### Calculated mean nearest-neighbour distance, elastic constant C33, bulk modulus and Debye temperature of crystals that contain mercury

The table below lists the mean nearest-neighbour distance, elastic constant C33, bulk modulus and Debye temperature of 9 crystals that contain mercury. All values were calculated with MACE-MPA-0+D3(BJ) using MACE 0.3.16.

| crystal | structure | mean nearest-neighbour distance (Å) | C33 (GPa) | bulk modulus (GPa) | elastic Debye temperature (K) |
|---|---|---|---|---|---|
| Hg4Te3Se | R3m | 2.7798 | 61.9 | 39.5 | 130.9 |
| ZnHg2Te2S | P3m1 | 2.6546 | 78.3 | 41.4 | 119.7 |
| Zn3Hg3Te5S | P3m1 | 2.6540 | 84.1 | 45.5 | 149.1 |
| HgZnTe2 | R3m | 2.6993 | 82.7 | 45.5 | 159.3 |
| CdHgSeS | P3m1 | 2.5921 | 80.6 | 49.3 | 146.0 |
| ZnHgSe2 | P6_3mc | 2.5119 | 95.7 | 53.2 | 168.7 |
| MgHgS2 | P3m1 | 2.4734 | 83.8 | 56.1 | 186.8 |
| ZnHgS2 | R3m | 2.3888 | 121.0 | 65.2 | 217.3 |
| Zn3Be2HgS6 | P3m1 | 2.2355 | 168.6 | 79.6 | 321.5 |

If we compare the mean nearest-neighbour distance with the bulk modulus, we see a general tendency for a larger mean nearest-neighbour distance to come with a lower bulk modulus. We should not read too much into this tendency. For HgZnTe2 the mean nearest-neighbour distance is 2.6993 Å and for ZnHg2Te2S it is 2.6546 Å, so HgZnTe2 has the larger mean nearest-neighbour distance. Its bulk modulus, however, is higher, at 45.5 GPa against 41.4 GPa. Of all the crystals listed, Zn3Be2HgS6 has the highest bulk modulus, at 79.6 GPa. The lowest bulk modulus belongs to Hg4Te3Se, at 39.5 GPa. The mean bulk modulus is 43.0 GPa for the 4 crystals that contain tellurium, and 60.7 GPa for those that do not.